## Data for crystals of four elements: calculated density and volume per atom

We calculated the density and volume per atom of 10 crystals of four elements with WC. The calculations were run in SIESTA 5.4.2, and the results are collected in the table below.

| crystal | structure | density (g/cm³) | volume per atom (Å³) |
|---|---|---|---|
| ZnAlSbSe | R3m | 4.6 | 26.6 |
| Zr2HfTiS8 | C222 | 4.2 | 21.9 |
| ZnSiAsP | I2_12_12_1 | 4.1 | 20.4 |
| Ag6AsPO6 | R3 | 7.4 | 13.6 |
| ZrHfCo4Si4 | Cmmm | 7.8 | 13.2 |
| YAlInN3 | P4mm | 6.2 | 12.2 |
| Co2Ni2Si3Ge | Pm | 6.7 | 12.1 |
| Sc3Zn2GaO8 | R-3m | 4.8 | 11.5 |
| Zr2HfNb2N5 | R3m | 9.1 | 11.3 |
| Hf3Nb2SiN6 | P-3m1 | 10.8 | 10.7 |

The largest volume per atom in the table belongs to ZnAlSbSe (26.6 Å³). The smallest volume per atom belongs to Hf3Nb2SiN6 (10.7 Å³). Broadly, the volume per atom moves against the density: a higher density mostly goes with a smaller volume per atom.

Ag6AsPO6 and Sc3Zn2GaO8 show an exception. The density is higher for Ag6AsPO6 (7.4 g/cm³, against 4.8 g/cm³ for Sc3Zn2GaO8), yet the volume per atom of Ag6AsPO6 is larger: 13.6 Å³ against 11.5 Å³. Although the atoms of Ag6AsPO6 take up more room than those of Sc3Zn2GaO8, Ag6AsPO6 has the higher density. This is because its mean atomic mass is larger, 60.7 u compared with 33.1 u, which more than makes up for the larger volume per atom. The same departure from the tendency also appears for ZnAlSbSe and ZnSiAsP: the density of ZnAlSbSe is higher (4.6 g/cm³ versus 4.1 g/cm³), but its volume per atom is larger, at 26.6 Å³ compared with 20.4 Å³. ZnAlSbSe is denser than ZnSiAsP even though it has the larger volume per atom. The reason is that its atoms are heavier on average, 73.3 u against 49.8 u, and density is the mean atomic mass divided by the volume per atom. For the 3 crystals that contain zinc, the mean volume per atom comes to 19.5 Å³. The remaining crystals give a mean of 13.6 Å³.

These results do not tell us whether every crystal here can be made. A few of them exist only on paper.